This table contains calculated ionisation energy and electron affinity for 10 films that contain aluminium. Method: vdW-DF-C09. Program: SIESTA. All structures had been relaxed with PBE before these calculations.

| crystal | crystal structure | film | ionisation energy (eV) | electron affinity (eV) |
|---|---|---|---|---|
| AlFeF5(100) | Immm | 7.2 Å | 4.74 | 4.677 |
| Al2Ga3Sb5(11-20) | R3m | 6.6 Å | 4.68 | 4.567 |
| AlAs(110) | zinc blende | 10.1 Å | 5.29 | 4.459 |
| AlInSbAs(11-20) | P3m1 | 10.9 Å | 4.95 | 4.121 |
| AlGa2As3(010) | Imm2 | 12.2 Å | 5.07 | 4.067 |
| Al2Ga3As5(11-20) | R3m | 8.1 Å | 5.11 | 3.967 |
| Al2AsP(11-20) | P3m1 | 7.9 Å | 5.60 | 3.775 |
| Al3AsP2(100) | I-4m2 | 3.9 Å | 5.74 | 3.654 |
| Sc3Al2N5(100) | C2/m | 13.9 Å | 4.54 | 3.625 |
| AlWN2(11-20) | P3m1 | 6.0 Å | 3.91 | 3.577 |

The data give no consistent trend of ionisation energy with electron affinity. The largest electron affinity in the table belongs to AlFeF5(100) (4.677 eV), the smallest electron affinity to AlWN2(11-20) (3.577 eV). Although Al3AsP2(100) and Sc3Al2N5(100) are close in electron affinity, at 3.654 eV and 3.625 eV, they differ clearly in ionisation energy, at 5.74 eV and 4.54 eV.